Here we have 12 point defects in crystals that contain zirconium, and for each one the table lists the defect formation energy and maximum shift of a host atom, which we calculated with SevenNet-l3i5 in SevenNet 0.13.0.

\begin{tabular}{lrrrr}
\hline
crystal & crystal structure & defect & defect formation energy (eV) & max. shift of a host atom (Å) \\
\hline
ZrHf3N4 & I4/mmm & C interstitial, cell of 33 atoms & 3.31 & 1.46 \\
Zr3PbO4F6 & Fm-3m & Zr vacancy, cell of 27 atoms & 15.48 & 0.72 \\
Zr3Si3N8 & R3 & O interstitial, cell of 29 atoms & -0.74 & 0.67 \\
ZrSiC2 & R3m & O interstitial, cell of 65 atoms & -2.42 & 0.56 \\
Zr2SiC & Pmc2\_1 & C-on-Si antisite, cell of 32 atoms & 0.51 & 0.45 \\
ZrHf2TaO8 & Amm2 & O vacancy (site 6 of 6), cell of 23 atoms & 4.42 & 0.36 \\
Zr3HfO8 & I-42m & Zr vacancy (8-fold site), cell of 23 atoms & 15.58 & 0.32 \\
Sc3ZrN4 & Pm-3m & Sc vacancy, cell of 31 atoms & 5.23 & 0.13 \\
ZrHf3O8 & Pmm2 & O vacancy (site 5 of 6), cell of 23 atoms & 5.87 & 0.11 \\
Ba2ZrTiO6 & Fm-3m & Ba vacancy, cell of 39 atoms & 7.92 & 0.08 \\
ZrBeSi & P6\_3/mmc & Be-on-Si antisite, cell of 24 atoms & 1.32 & 0.06 \\
ZrHfN2 & P-3m1 & N vacancy (next to 6 Zr), cell of 31 atoms & 3.29 & 0.03 \\
\hline
\end{tabular}

The maximum shift of a host atom spans from 0.03 Å for the N vacancy in ZrHfN2 up to 1.46 Å for the C interstitial in ZrHf3N4. So here the defect formation energy doesn't follow the maximum shift of a host atom in any obvious way.